# Surface energy and mean nearest-neighbour distance of films with (100) faces that contain silicon

The table below lists the surface energy and mean nearest-neighbour distance of 11 films with (100) faces that contain silicon. All values were calculated with PET-MAD-S 1.6 using UPET 0.3.1.

```
crystal         crystal structure    film  surface energy (J/m²)  mean nearest-neighbour distance (Å)
Si2GeSnC2(100)              I-4m2   5.2 Å                    1.6                                 2.00
TiTaSi2(100)                 Immm   8.9 Å                    2.1                                 2.57
Y2AlSi2(100)                 Immm   4.1 Å                    1.4                                 2.62
ZrTiSi2(100)               P2_1/m  10.3 Å                    1.9                                 2.54
WMoSi4(100)                P4/nmm   6.4 Å                    2.9                                 2.53
TiPtSi2(100)               Pmn2_1   6.1 Å                    1.3                                 2.50
LuOs2Si2(100)              I4/mmm   4.1 Å                    2.5                                 2.52
TiSi2(100)                   Fddd   7.1 Å                    2.2                                 2.44
TaWMoSi6(100)                Fmm2   6.8 Å                    2.2                                 2.56
ZrHfSi4(100)                 Pmma   7.3 Å                    1.7                                 2.51
SiO2(100)                P4_12_12  10.2 Å                    2.2                                 1.58
```

The surface energy of WMoSi4(100), 2.9 J/m², is the highest in the table, while that of TiPtSi2(100), 1.3 J/m², is the lowest. The surface energy and the mean nearest-neighbour distance seem to vary independently of each other in this table.